## Point defects in crystals that contain indium and their calculated maximum atomic spin moment and gap between filled and empty levels

Here are 7 point defects in crystals that contain indium with their maximum atomic spin moment and gap between filled and empty levels. Every value comes from an r2SCAN+rVV10 calculation in the unnamed code. The crystal structures were relaxed beforehand with PBEsol, a different method from the one used here.

```
crystal    crystal structure                                      defect  max. spin moment of an atom (μB)  gap between filled and empty levels (eV)
AlGaIn2N4               P2_1                  Fe-doped, cell of 32 atoms                               3.6                                      0.95
InAs                wurtzite                  Fe-doped, cell of 36 atoms                               3.5                                      0.17
Al2GaInO6                 Cm                  Pb-doped, cell of 40 atoms                               0.1                                      0.11
GaInO3                  C2/m                                    12.5% Zn                               0.2                                      0.02
Ga3In4As7                R3m  In vacancy (site 2 of 4), cell of 41 atoms                               0.1                                      0.00
GaInP2                 P-4m2                 P vacancy, cell of 31 atoms                               0.1                                      0.00
ScGaIn2O6                 R3                  Hg-doped, cell of 40 atoms                               0.2                                      0.00
```

Crystals with a larger gap between filled and empty levels tend to have a larger maximum atomic spin moment as well, though not in every case. Pb-doped Al2GaInO6 breaks this: its gap between filled and empty levels is larger than that of Hg-doped ScGaIn2O6, 0.11 eV against 0.00 eV, yet its maximum atomic spin moment is smaller, 0.1 μB against 0.2 μB.